The table lists 14 crystals of four elements. For each one it gives the band gap and effective hole mass. All values were calculated with PBEsol in VASP 6.6.1.

| crystal | structure | band gap (eV) | hole mass (mₑ) |
|---|---|---|---|
| BaCdPF | P4/nmm | 1.0 | 0.4 |
| BeAg2SnSe4 | I-4 | 0.4 | 0.2 |
| Lu2ScInN4 | I-4m2 | 0.5 | 0.3 |
| Mg3Zn2CdTe6 | P31m | 1.3 | 0.3 |
| Al2In4As3P3 | Pmm2 | 0.6 | 0.1 |
| GaIn4BN6 | Cm | 0.6 | 0.2 |
| Al3InAs2P2 | R3m | 1.3 | 0.3 |
| YTaGe2O8 | I-4m2 | 3.7 | 2.6 |
| La8Se3N4O3 | Pm | 0.9 | 1.2 |
| VGaPb2O6 | Pmm2 | 0.9 | 0.6 |
| V2BiSbO8 | P422 | 0.7 | 0.3 |
| SrZr2PbO6 | R3m | 3.6 | 1.5 |
| MgAlNO | Pmc2_1 | 2.7 | 1.4 |
| Al2Ga5InN8 | I-4m2 | 1.7 | 0.4 |

Compare the effective hole mass and band gap columns. Mostly, where the effective hole mass is larger, the band gap is larger too. The trend is not strict. For La8Se3N4O3 the effective hole mass is 1.2 mₑ, for Mg3Zn2CdTe6 it is 0.3 mₑ. So La8Se3N4O3 has the larger effective hole mass. But the band gap of La8Se3N4O3 (0.9 eV) is smaller than that of Mg3Zn2CdTe6 (1.3 eV). The effective hole mass spans from 0.1 mₑ for Al2In4As3P3 to 2.6 mₑ for YTaGe2O8.

PBEsol tends to give band gaps that are too small compared with measurements. Keep in mind that some of these crystals exist only on paper. Calculations like these cannot tell whether all of them can be made.